# Calculated volume per atom and density of crystals of three elements

The table lists volume per atom and density for 13 crystals of three elements, calculated with PET-OMat-S+D3(BJ) in UPET. The mean atomic mass follows directly from the formula of each crystal and is not a result of the calculations.

| crystal | structure | volume per atom (Å³) | mean atomic mass (u) | density (g/cm³) |
|---|---|---|---|---|
| MgCd2Te3 | P3m1 | 34.1 | 105.32 | 5.1 |
| LiAuTe4 | P2/c | 27.0 | 119.05 | 7.3 |
| Ga4SbAs3 | P-43m | 24.4 | 78.18 | 5.3 |
| Lu2MnS4 | spinel | 22.4 | 76.16 | 5.7 |
| InAu4Bi | R3 | 20.4 | 185.28 | 15.1 |
| WSeS | C2/m | 18.8 | 98.29 | 8.7 |
| W4Se3S5 | Pm | 18.5 | 94.38 | 8.5 |
| Zn2SO | Cm | 15.4 | 44.70 | 4.8 |
| BiVO4 | I4_1/amd | 14.6 | 53.99 | 6.2 |
| Sc3AlN4 | Amm2 | 13.7 | 27.23 | 3.3 |
| Mg2As2O7 | C2/m | 12.0 | 28.22 | 3.9 |
| Sc2AlN3 | Immm | 10.3 | 26.49 | 4.3 |
| Al3BN4 | Pm | 9.2 | 18.47 | 3.3 |

The table shows a tendency for the mean atomic mass to be higher in crystals whose volume per atom is larger. The tendency does not hold in every case. Compare MgCd2Te3 and InAu4Bi: the former has the larger volume per atom (34.1 Å³ against 20.4 Å³), but its mean atomic mass is lower (105.32 u against 185.28 u). Mean volume per atom: 11.1 Å³ for the 3 crystals that contain aluminium, 20.8 Å³ for the rest.